This table gives calculated values, not measured ones: the mean nearest-neighbour distance and band gap of 10 crystals of space group P-4m2, obtained with PBEsol in VASP 6.6.1. Calculations of this kind do not show whether all of these crystals can be made, and some of them exist only on paper.

| crystal | mean nearest-neighbour distance (Å) | band gap (eV) |
|---|---|---|
| Zr3HfS8 | 2.53 | 0.749 |
| WSnS4 | 2.46 | 0.000 |
| ZrHf2SnO8 | 2.05 | 2.607 |
| In5TlBi6 | 3.14 | 0.000 |
| ScCuS2 | 2.33 | 1.266 |
| Gd2MnFeSi2 | 2.54 | 0.000 |
| In3CuSb2Te2 | 2.72 | 0.000 |
| TiTa3Co8 | 2.46 | 0.000 |
| ZrHfNi2Sn2 | 2.62 | 0.440 |
| KMgScN2 | 2.30 | 1.541 |

Among the 3 crystals that contain zirconium, the mean band gap is 1.265 eV, against 0.401 eV for all other entries. A larger band gap tends to go with a smaller mean nearest-neighbour distance in this table. ZrHfNi2Sn2 departs from this tendency: its band gap is larger than that of WSnS4 (0.440 eV against 0.000 eV), yet its mean nearest-neighbour distance is larger (2.62 Å against 2.46 Å).